# Table of Fermi velocity, density of states near the Fermi level and net spin moment per atom for crystals that contain vanadium

The following Fermi velocity, density of states near the Fermi level and net spin moment per atom of 6 crystals that contain vanadium were calculated with Elk at the LDA level. The geometries were relaxed with PBEsol prior to these calculations. Values of mean atomic mass come from the chemical formula rather than from the calculations.

| crystal | structure | mean Fermi velocity (×10⁵ m/s) | DOS within 0.2 eV of the Fermi level (states/eV per atom) | mean atomic mass (u) | net moment per atom (μB) |
|---|---|---|---|---|---|
| NaVS2 | R-3m | 0.90 | 1.09 | 34.5 | 0.495 |
| NaVSe2 | R-3m | 0.90 | 1.11 | 58.0 | 0.500 |
| VNiSi | half-Heusler | 1.45 | 1.39 | 45.9 | 0.268 |
| VPd3 | Cu3Au type | 1.68 | 1.80 | 92.6 | 0.000 |
| VSe | rock salt | 2.03 | 1.74 | 65.0 | 1.285 |
| VFe | CsCl type | 2.60 | 1.48 | 53.4 | 0.345 |

As a rule, though not strictly, Fermi velocities and densities of states near the Fermi level rise together in this table. VFe and VPd3 go against this tendency: VFe has the higher Fermi velocity (2.60 ×10⁵ m/s against 1.68 ×10⁵ m/s), yet its density of states near the Fermi level is lower (1.48 states/eV per atom against 1.80 states/eV per atom).